**Calculated mean nearest-neighbour distance, density and formation energy of crystals of space group I4mm**

Listed below are 11 crystals of space group I4mm, each with its mean nearest-neighbour distance, density and formation energy, all calculated with MACE-MPA-0 as implemented in MACE.

```
crystal     mean nearest-neighbour distance (Å)  density (g/cm³)  formation energy (eV/atom)
Au6Pt6W3Mo                               2.8095           18.607                       0.289
InCu2Au2Sn                               2.7210           11.187                      -0.102
GdAl3Cu                                  2.5417            5.407                      -0.460
Ca3Zn3B2N6                               1.7859            3.812                      -0.546
LaNi2SiSn                                2.5403            7.120                      -0.640
LaRhSi3                                  2.5480            5.920                      -0.854
YSc3In3N7                                2.2780            6.222                      -0.919
CaRuPbO4                                 2.0991            7.167                      -1.645
BaCaRuO4                                 2.1528            5.659                      -2.131
SrScGaO4                                 1.9659            4.989                      -2.654
BaSrTiO4                                 2.1799            5.348                      -3.129
```

Au6Pt6W3Mo stands at the upper end of the range, with a density of 18.607 g/cm³, and Ca3Zn3B2N6 at the lower end, with 3.812 g/cm³. In general, the mean nearest-neighbour distance increases with the density, although the correspondence is not strict. CaRuPbO4 departs from this tendency. Its density is higher than that of GdAl3Cu (7.167 g/cm³ against 5.407 g/cm³), yet its mean nearest-neighbour distance is smaller (2.0991 Å against 2.5417 Å).

It should be borne in mind that such calculations cannot show whether every one of these crystals can be synthesised. Some are known only on paper.